The numbers in this table are calculated, not measured: effective hole mass, density, band gap and volume per atom for 8 crystals of four elements, from r2SCAN runs in VASP. One caveat: calculations of this type can't tell whether all of these crystals can be made, and some are only on paper.

| crystal | structure | hole mass (mₑ) | density (g/cm³) | band gap (eV) | volume per atom (Å³) |
|---|---|---|---|---|---|
| ZnCd6HgSe8 | P1 | 0.226 | 5.795 | 0.87 | 28.16 |
| AlGaIn6N8 | P3m1 | 0.254 | 6.510 | 0.68 | 14.31 |
| ScGaIn2N4 | R-3m | 0.467 | 7.184 | 1.66 | 11.57 |
| ZrHfSn2O6 | P4mm | 0.543 | 7.034 | 1.64 | 14.24 |
| Mg3TeSeS | P3m1 | 0.543 | 3.167 | 2.11 | 27.23 |
| ZrTi2Ge3O9 | P4/mmm | 1.558 | 4.914 | 1.14 | 12.36 |
| Rb2LiInCl6 | R-3m | 1.569 | 3.150 | 4.02 | 26.64 |
| LuAl2GaO6 | R3 | 3.184 | 6.591 | 4.73 | 9.94 |

In most cases the crystal with the larger effective hole mass also has the larger band gap. Compare ZrTi2Ge3O9 with ScGaIn2N4: effective hole mass is 1.558 mₑ and 0.467 mₑ, band gap is 1.14 eV and 1.66 eV. So ZrTi2Ge3O9 has the larger effective hole mass but the smaller band gap. The effective hole mass runs from 0.226 mₑ for ZnCd6HgSe8 up to 3.184 mₑ for LuAl2GaO6.